Calculated Poisson's ratio, transverse speed of sound and mean nearest-neighbour distance of crystals of space group I-42d

Below are 13 crystals of space group I-42d with their Poisson's ratio, transverse speed of sound and mean nearest-neighbour distance, all calculated with WC using SIESTA 5.4.2.

| crystal | Poisson's ratio | transverse speed of sound (km/s) | mean nearest-neighbour distance (Å) |
|---|---|---|---|
| InAgS2 | 0.40 | 1.70 | 2.5010 |
| AlAgTe2 | 0.37 | 1.70 | 2.6660 |
| GaAgTe2 | 0.36 | 1.62 | 2.6760 |
| AgInTe2 | 0.36 | 1.50 | 2.7831 |
| GaCuSe2 | 0.33 | 2.15 | 2.4215 |
| MgSnAs2 | 0.32 | 2.19 | 2.6324 |
| CdSnSb2 | 0.32 | 1.76 | 2.8205 |
| MgSiAs2 | 0.31 | 2.74 | 2.4398 |
| MgGeAs2 | 0.31 | 2.42 | 2.5054 |
| ZnSnSb2 | 0.30 | 2.02 | 2.7028 |
| AlInAs2 | 0.28 | 2.63 | 2.5127 |
| ZnGeAs2 | 0.28 | 2.73 | 2.4507 |
| ZnSiAs2 | 0.27 | 3.07 | 2.3954 |

As a tendency, the mean nearest-neighbour distance is smaller where the transverse speed of sound is higher. The tendency does not hold for MgSnAs2 against InAgS2. With a transverse speed of sound of 2.19 km/s against 1.70 km/s, MgSnAs2 still has a mean nearest-neighbour distance of 2.6324 Å, which is larger than the 2.5010 Å of InAgS2.